## Table of distance to the site's neighbours and change in volume per atom for point defects in crystals that contain hydrogen

This table contains distance to the site's neighbours and change in volume per atom of 8 point defects in crystals that contain hydrogen, computed at the r2SCAN level with the unnamed code.

| crystal | crystal structure | defect | mean distance to neighbours (Å) | change in volume (%) |
|---|---|---|---|---|
| LuH2 | fluorite | Ti-doped, cell of 24 atoms | 2.0098 | −4.22 |
| LiH | rock salt | Co-doped, cell of 54 atoms | 1.8182 | −1.52 |
| Li4HN | I4_1/a | O-doped, cell of 60 atoms | 2.0638 | −0.37 |
| AcH2 | fluorite | N-doped, cell of 48 atoms | 2.4686 | 0.89 |
| ZrH2 | I4/mmm | N-doped, cell of 48 atoms | 2.1725 | 1.79 |
| MnHO2 | P2_1/c | Cl-doped, cell of 32 atoms | 1.9360 | 8.94 |
| TiH2 | fluorite | Bi-doped, cell of 24 atoms | 2.4811 | 9.37 |
| NaHO | P2_1/m | 6.25% Ba | 2.8030 | 13.80 |

Where the change in volume per atom is larger, the distance to the site's neighbours is usually larger too. One exception is given by Cl-doped MnHO2 and O-doped Li4HN, with values of change in volume per atom of 8.94 % and −0.37 % and values of distance to the site's neighbours of 1.9360 Å and 2.0638 Å. Here the crystal with the larger change in volume per atom, Cl-doped MnHO2, has the smaller distance to the site's neighbours. The change in volume per atom ranges from −4.22 % for Ti-doped LuH2 to 13.80 % for NaHO with 6.25% Ba.